Here we look at 8 crystals that contain antimony. For each one, the table gives the density of states near the Fermi level, mean nearest-neighbour distance, maximum zone-centre phonon frequency without LO shift and minimum optical phonon frequency as calculated with PBEsol using VASP.

| crystal | DOS within 0.2 eV of the Fermi level (states/eV per atom) | mean nearest-neighbour distance (Å) | max. phonon at Γ, no LO shift (cm⁻¹) | min. optical phonon at Γ (cm⁻¹) |
|---|---|---|---|---|
| Mg2Sb (antifluorite) | 0.7 | 2.967 | 186.70 | 168.25 |
| Ag2AuSb (P-6m2) | 0.3 | 2.875 | 155.95 | 30.30 |
| SbAs (R3m) | 0.1 | 2.744 | 170.65 | 116.95 |
| AlSb3P4 (P-4m2) | 0.3 | 2.538 | 418.76 | −47.79 |
| GaSbAs2 (R3m) | 0.2 | 2.524 | 267.84 | 21.44 |
| FeNiSb (half-Heusler) | 1.9 | 2.495 | 237.28 | 168.23 |
| Ga2SbN (P-4m2) | 0.4 | 2.225 | 420.32 | 70.26 |
| AlGa2SbN4 (P-42m) | 0.3 | 1.978 | 590.04 | 99.94 |

Looking down the column, AlGa2SbN4 has the highest maximum zone-centre phonon frequency without LO shift in the table (590.04 cm⁻¹), while Ag2AuSb has the lowest (155.95 cm⁻¹). As a general pattern, the mean nearest-neighbour distance tends to be smaller where the maximum zone-centre phonon frequency without LO shift is higher. Some crystals may not follow it. Not every pair follows it. Compare AlSb3P4 and FeNiSb: the maximum zone-centre phonon frequency without LO shift of AlSb3P4 is 418.76 cm⁻¹, that of FeNiSb is 237.28 cm⁻¹, but for the mean nearest-neighbour distance we find 2.538 Å for AlSb3P4 and 2.495 Å for FeNiSb, so the mean nearest-neighbour distance of AlSb3P4 is larger. Splitting the table into two groups helps. Those that contain gallium, 3 crystals in all, average 426.07 cm⁻¹ in maximum zone-centre phonon frequency without LO shift, compared with 233.87 cm⁻¹ for the rest. As a beginner, you may be surprised to see negative phonon frequencies in this table. They are how imaginary frequencies are written, and they show that the structure is not stable in this form.